# Table of magnetocrystalline anisotropy energy and net spin moment per atom for crystals of three elements

Here we collect calculated magnetocrystalline anisotropy energy and net spin moment per atom for 13 crystals of three elements. The calculations used LDA and were run in the unnamed plane-wave code.

```json
[
  {"crystal": "Cr2Pd5Pt (I4/mmm)", "magnetic anisotropy, positive for an easy axis (meV/atom)": 0.250, "net moment per atom (μB)": 0.61},
  {"crystal": "Mn4Co3Ni (P4/mmm)", "magnetic anisotropy, positive for an easy axis (meV/atom)": -0.001, "net moment per atom (μB)": 2.00},
  {"crystal": "LaMnGe (P4/nmm)", "magnetic anisotropy, positive for an easy axis (meV/atom)": 0.197, "net moment per atom (μB)": 0.51},
  {"crystal": "ZnFeCo2 (Heusler)", "magnetic anisotropy, positive for an easy axis (meV/atom)": 0.000, "net moment per atom (μB)": 1.15},
  {"crystal": "MnRuGe (P6_3/mmc)", "magnetic anisotropy, positive for an easy axis (meV/atom)": -0.014, "net moment per atom (μB)": 0.84},
  {"crystal": "Mn4Co3Pt (P4/mmm)", "magnetic anisotropy, positive for an easy axis (meV/atom)": 0.456, "net moment per atom (μB)": 2.04},
  {"crystal": "Mn3Ge2Sn (P6/mmm)", "magnetic anisotropy, positive for an easy axis (meV/atom)": 0.027, "net moment per atom (μB)": 0.86},
  {"crystal": "MnNiGe (P6_3/mmc)", "magnetic anisotropy, positive for an easy axis (meV/atom)": 0.021, "net moment per atom (μB)": 0.79},
  {"crystal": "CrPdPt2 (P4/mmm)", "magnetic anisotropy, positive for an easy axis (meV/atom)": -0.883, "net moment per atom (μB)": 0.63},
  {"crystal": "FeCo2Si (Heusler)", "magnetic anisotropy, positive for an easy axis (meV/atom)": 0.000, "net moment per atom (μB)": 1.22},
  {"crystal": "FeCu3Se4 (P-43m)", "magnetic anisotropy, positive for an easy axis (meV/atom)": 0.000, "net moment per atom (μB)": 0.38},
  {"crystal": "FeCu3S4 (P-43m)", "magnetic anisotropy, positive for an easy axis (meV/atom)": 0.000, "net moment per atom (μB)": 0.38},
  {"crystal": "Mn4FeCo3 (P4/mmm)", "magnetic anisotropy, positive for an easy axis (meV/atom)": -0.008, "net moment per atom (μB)": 1.82}
]
```

The net spin moment per atom and the magnetocrystalline anisotropy energy do not appear to be related in any clear way for these crystals. Looking at the magnetocrystalline anisotropy energy column, the largest value is 0.456 meV/atom for Mn4Co3Pt and the smallest is −0.883 meV/atom for CrPdPt2.